**A table of bulk modulus, maximum zone-centre phonon frequency without LO shift, minimum optical phonon frequency and formation energy for crystals that contain calcium**

For 7 crystals that contain calcium, the bulk modulus, maximum zone-centre phonon frequency without LO shift, minimum optical phonon frequency and formation energy were calculated with r2SCAN using the unnamed plane-wave code, and the results are given below.

```
crystal     structure  bulk modulus (GPa)  max. phonon at Γ, no LO shift (cm⁻¹)  min. optical phonon at Γ (cm⁻¹)  formation energy (eV/atom)
Ca2CdHgS4        P3m1                48.0                                   329                            16.05                       −1.32
CaSn2PbO6      P4/mmm               171.2                                   801                          −121.79                       −1.94
Sr2Ca2As2O       Imm2                53.4                                   413                            70.13                       −1.88
Ca2In2O5         C2/c               116.9                                   763                          −173.45                       −2.30
CaWO4          I4_1/a                84.7                                   925                            84.83                       −2.88
Ca3In2         P4/mbm                32.5                                   186                            66.38                       −0.49
Ca2MgTeO6       Fm-3m               142.6                                   854                          −214.83                       −2.46
```

Crystals with a higher maximum zone-centre phonon frequency without LO shift mostly have a lower formation energy. CaSn2PbO6 and Ca2In2O5 break the pattern. The maximum zone-centre phonon frequency without LO shift is 801 cm⁻¹ for CaSn2PbO6 and 763 cm⁻¹ for Ca2In2O5, yet the formation energy of CaSn2PbO6, −1.94 eV/atom, is higher than the −2.30 eV/atom of Ca2In2O5. Among these crystals, the formation energy is highest for Ca3In2 (−0.49 eV/atom) and lowest for CaWO4 (−2.88 eV/atom). The table reports imaginary phonon frequencies with a minus sign. A structure with such a frequency is not stable in this form.